The surface energy and mean nearest-neighbour distance of films with (0001) faces

The table below lists the calculated surface energy and mean nearest-neighbour distance of 8 films with (0001) faces. All values were obtained with PET-OMat-S in UPET.

```
crystal	crystal structure	film	surface energy (J/m²)	mean nearest-neighbour distance (Å)
In3Cd(0001)	P6_3/mmc	13.5 Å	0.2	3.30
Pt2Bi3Sb(0001)	R-3	4.0 Å	0.3	2.89
Mn3Ge(0001)	P6_3/mmc	8.3 Å	1.6	2.52
TaSi(0001)	P6_3/mmc	14.8 Å	1.3	2.48
Ni(0001)	hcp	14.1 Å	2.0	2.47
Zr3N2(0001)	R-3c	5.2 Å	2.1	2.10
TiZnO3(0001)	R-3	18.4 Å	0.5	1.91
Si3N4(0001)	P6_3/m	7.3 Å	2.7	1.69
```

The mean nearest-neighbour distance ranges from 1.69 Å for Si3N4(0001) to 3.30 Å for In3Cd(0001). Where the mean nearest-neighbour distance is larger, the surface energy is generally lower. One departure from the rule concerns Mn3Ge(0001) and TiZnO3(0001). Although Mn3Ge(0001) has the larger mean nearest-neighbour distance (2.52 Å, compared with 1.91 Å), its surface energy of 1.6 J/m² is higher than the 0.5 J/m² of TiZnO3(0001).